Surface energy and band gap across a set of films with (11-20) faces

For 10 films with (11-20) faces, the table gives the surface energy and band gap obtained from PBEsol calculations in Quantum ESPRESSO 7.5.

```
crystal	crystal structure	film	surface energy (J/m²)	band gap (eV)
AlIn3P4(11-20)	P3m1	10.2 Å	0.6	1.47
GaInBAs3(11-20)	P3m1	5.8 Å	0.3	0.40
Y(11-20)	hcp	9.0 Å	1.1	0.00
NiBi(11-20)	NiAs type	4.1 Å	0.7	0.00
SiPbC2(11-20)	R3m	8.5 Å	1.4	0.00
PdTe2(11-20)	CdI2 type	8.1 Å	0.8	0.00
GaN(11-20)	R-3m	4.7 Å	1.4	0.00
GePb2C(11-20)	R3m	6.6 Å	0.9	0.00
BaAu2(11-20)	P6/mmm	9.6 Å	0.7	0.00
NbSi3C4(11-20)	P3m1	7.8 Å	2.3	0.00
```

The highest surface energy in the table belongs to NbSi3C4(11-20) (2.3 J/m²), the lowest to GaInBAs3(11-20) (0.3 J/m²). Taken over the whole table, a lower surface energy is mostly found together with a larger band gap. With a band gap of 1.47 eV, AlIn3P4(11-20) exceeds GaInBAs3(11-20) (0.40 eV) in this respect, yet the surface energy of AlIn3P4(11-20), 0.6 J/m², is higher than that of GaInBAs3(11-20), 0.3 J/m².